### A table of volume per atom, elastic constant C11 and elastic constant C44 for crystals with the Heusler structure

Here we look at 11 crystals with the Heusler structure. For each of them the table gives the volume per atom, elastic constant C11 and elastic constant C44, calculated with PET-OMat-S in UPET.

```
crystal  volume per atom (Å³)  C11 (GPa)  C44 (GPa)
MgScAg2                  19.3      88.80         36
CuAgAu2                  16.5     115.12         39
LiAgPd2                  15.5      97.98         42
MgAlAg2                  17.3      89.34         51
Zr2HfGa                  20.6      85.44         52
MnPd2Sn                  16.6     124.52         66
Ta2GaMo                  16.8     164.13         75
MgZnNi2                  12.8     114.99         87
LiNi2Ge                  11.4     137.22         99
Al2CoRu                  12.6     307.72        119
Al2RhOs                  13.6     369.99        124
```

Crystals with a higher elastic constant C11 tend to have a smaller volume per atom. We should not read too much into this tendency. For Ta2GaMo the elastic constant C11 is 164.13 GPa and for MgZnNi2 it is 114.99 GPa, so Ta2GaMo has the higher elastic constant C11. Its volume per atom, however, is larger, at 16.8 Å³ against 12.8 Å³.

The volume per atom of Zr2HfGa, 20.6 Å³, is the largest in the table, while that of LiNi2Ge, 11.4 Å³, is the smallest. CuAgAu2 and MgZnNi2 have nearly the same elastic constant C11 (115.12 GPa and 114.99 GPa), but clearly different volumes per atom: 16.5 Å³ and 12.8 Å³.